## Calculated mean nearest-neighbour distance, density and formation energy, crystals that contain nitrogen

This table holds mean nearest-neighbour distance, density and formation energy of 10 crystals that contain nitrogen. None of it is measured. I calculated everything with PBE+D3(BJ) in VASP. I took the mean atomic mass from the formula, not from the calculations.

```
crystal,structure,mean atomic mass (u),mean nearest-neighbour distance (Å),density (g/cm³),formation energy (eV/atom)
SiGeN2O,Cc,28.95,1.7068,3.7,-1.1150
Cs2Zn3SeN2,P6/mmm,71.12,2.4436,4.0,-0.1248
Cs2Zn3N2O,P6/mmm,63.25,2.4411,3.6,0.0535
Si3N4,I-43d,20.04,1.7457,3.5,-1.1412
B3PN2,Amm2,15.24,1.5641,2.3,-0.2754
MgSe3N,R-3,55.05,2.0451,4.6,-0.0517
GaB3SbN3,Cm,33.24,1.6061,4.5,-0.1056
B2PN,Cm,16.65,1.6110,2.9,-0.3969
Al3GaB4As4N4,P-6m2,34.35,1.8801,3.8,-0.0887
SiGeN2,R3m,32.18,1.8198,4.1,-0.5478
```

The formation energy is highest for Cs2Zn3N2O, with 0.0535 eV/atom, and lowest for Si3N4, with -1.1412 eV/atom. Where the mean atomic mass is higher, the formation energy is mostly higher as well. SiGeN2O and B3PN2 go against this. SiGeN2O has the higher mean atomic mass (28.95 u against 15.24 u), yet its formation energy is lower: -1.1150 eV/atom against -0.2754 eV/atom. Crystals that contain silicon (3 of them) show a mean formation energy of -0.9347 eV/atom. The others show -0.1414 eV/atom.